**Table of isotopically pure lattice thermal conductivity at 300 K and lattice parameter c for crystals of space group Amm2 that contain arsenic**

Below are 8 crystals of space group Amm2 that contain arsenic with their isotopically pure lattice thermal conductivity at 300 K and lattice parameter c. All values are calculated, with PET-MAD-S 1.6 in UPET.

| crystal | lattice thermal conductivity at 300 K, single isotopes (W/(m K)) | c (Å) |
|---|---|---|
| In4Sb3As | 11.20 | 12.880 |
| In4SbAs3 | 11.76 | 12.457 |
| Ga4Sb3As | 22.51 | 12.069 |
| Ga4SbAs3 | 25.10 | 11.611 |
| Al2Ga2SbAs3 | 28.31 | 11.600 |
| Al4Sb3As | 31.91 | 12.138 |
| Ga3AlAs4 | 32.10 | 11.340 |
| Al4SbAs3 | 43.19 | 11.649 |

No crystal here has an isotopically pure lattice thermal conductivity at 300 K above that of Al4SbAs3 (43.19 W/(m K)) or below that of In4Sb3As (11.20 W/(m K)). In most pairs of crystals, the one with the higher isotopically pure lattice thermal conductivity at 300 K has the smaller lattice parameter c.

The tendency does not hold for Al4Sb3As and Ga4SbAs3. The isotopically pure lattice thermal conductivity at 300 K of Al4Sb3As is higher (31.91 W/(m K) against 25.10 W/(m K)), but its lattice parameter c (12.138 Å) is larger than that of Ga4SbAs3 (11.611 Å). For the crystals that contain aluminium, 4 in all, the isotopically pure lattice thermal conductivity at 300 K averages 33.88 W/(m K), while the others average 17.64 W/(m K). The isotopically pure lattice thermal conductivity at 300 K drops steadily as the changing element moves down its group (Al4SbAs3 43.19 W/(m K), Ga4SbAs3 25.10 W/(m K), In4SbAs3 11.76 W/(m K)).